# Films that contain sulfur: ionisation energy, electron affinity and minimum direct gap

We calculated the ionisation energy, electron affinity and minimum direct gap of 9 films that contain sulfur with PBEsol+D3(BJ), using GPAW. The results are collected in the table. Structure relaxation had been done in advance, with PBEsol.

| crystal | crystal structure | film | ionisation energy (eV) | electron affinity (eV) | minimum direct gap (eV) |
|---|---|---|---|---|---|
| ZnS(11-20) | wurtzite | 3.8 Å | 6.312 | 3.2 | 3.15 |
| MgZn2SeS2(11-20) | P3m1 | 7.8 Å | 6.101 | 3.6 | 2.49 |
| ZnHgS2(11-20) | – | 8 Å, S at the surface | 5.885 | 4.5 | 1.42 |
| KLiZnS2(100) | I-4m2 | 5.9 Å | 4.524 | 3.1 | 1.43 |
| AlAgS2(110) | I-42d | 9.9 Å | 6.062 | 4.1 | 2.09 |
| Zn3HgS4(010) | Cm | 3.9 Å | 6.194 | 3.5 | 2.68 |
| ZnCd2SeS2(100) | Imm2 | 4.1 Å | 5.888 | 3.7 | 2.16 |
| Sn3TeSe3S2(110) | – | 8 Å, Te at the surface | 5.386 | 5.0 | 0.41 |
| Be3Te2S(110) | – | 12 Å, S at the surface | 5.007 | 2.8 | 2.22 |

Crystals with a larger minimum direct gap mostly had a higher ionisation energy as well, though not in every case. The trend did not hold for KLiZnS2(100) and Sn3TeSe3S2(110): KLiZnS2(100) had the larger minimum direct gap (1.43 eV, against 0.41 eV for Sn3TeSe3S2(110)), but its ionisation energy, 4.524 eV, was lower than that of Sn3TeSe3S2(110), 5.386 eV.